# Crystals that contain selenium: minimum optical phonon frequency, mean nearest-neighbour distance and maximum zone-centre phonon frequency without LO shift

The following table presents calculated values of the minimum optical phonon frequency, mean nearest-neighbour distance and maximum zone-centre phonon frequency without LO shift for 14 crystals that contain selenium. The calculations were performed in MACE 0.3.16 with MACE-MPA-0. The mean atomic mass requires no calculation. It is obtained from the formula of each crystal.

| crystal | min. optical phonon at Γ (cm⁻¹) | mean nearest-neighbour distance (Å) | max. phonon at Γ, no LO shift (cm⁻¹) | mean atomic mass (u) |
|---|---|---|---|---|
| Ti3Se2O4 (C2) | -27.5 | 1.947 | 734.24 | 40.6 |
| KFeSeS (Cc) | 45.6 | 2.464 | 373.29 | 51.5 |
| SiSnSe4 (F-43m) | -101.4 | 2.343 | 309.82 | 77.1 |
| Zn2SnSe3 (Immm) | -82.8 | 2.703 | 141.85 | 81.1 |
| Ge4Te2SeS (P2/m) | -96.9 | 2.834 | 176.23 | 82.1 |
| GeSnSe4 (Cmmm) | -58.0 | 2.628 | 160.96 | 84.5 |
| FeTeSe (Pmn2_1) | 94.2 | 2.418 | 241.53 | 87.5 |
| Sr3SnSe (P3m1) | 31.9 | 3.229 | 159.81 | 92.1 |
| AlAuSe2 (P-3m1) | -54.3 | 2.684 | 265.49 | 95.5 |
| ZnPbSeS (Pmm2) | 44.6 | 2.546 | 222.48 | 95.9 |
| Ge4PbTe2Se3 (I4mm) | -85.3 | 2.738 | 199.09 | 99.0 |
| BaSrInBiSe6 (F-43m) | -76.0 | 2.910 | 195.63 | 102.3 |
| CdAu2SiSe4 (I-4) | -25.3 | 2.454 | 330.41 | 106.3 |
| Pb5Se3S2 (C2/m) | 18.0 | 3.038 | 190.27 | 133.7 |

A tendency can be observed for the mean nearest-neighbour distance to be smaller in crystals whose maximum zone-centre phonon frequency without LO shift is higher, though not without exceptions. The tendency does not hold for Pb5Se3S2 and Zn2SnSe3. The maximum zone-centre phonon frequency without LO shift is 190.27 cm⁻¹ for Pb5Se3S2 and 141.85 cm⁻¹ for Zn2SnSe3, but the mean nearest-neighbour distance of Pb5Se3S2, 3.038 Å, is larger than the 2.703 Å of Zn2SnSe3.

A further exception is found for Ge4PbTe2Se3 and GeSnSe4. Although Ge4PbTe2Se3 has the higher maximum zone-centre phonon frequency without LO shift (199.09 cm⁻¹ against 160.96 cm⁻¹), its mean nearest-neighbour distance of 2.738 Å is larger than that of GeSnSe4, which is 2.628 Å. In maximum zone-centre phonon frequency without LO shift, GeSnSe4 and Sr3SnSe are almost equal, at 160.96 cm⁻¹ and 159.81 cm⁻¹. In mean nearest-neighbour distance, by contrast, they differ distinctly, at 2.628 Å and 3.229 Å. In the table of phonon frequencies, negative values denote imaginary frequencies. Their presence indicates that the structure is not stable in this form.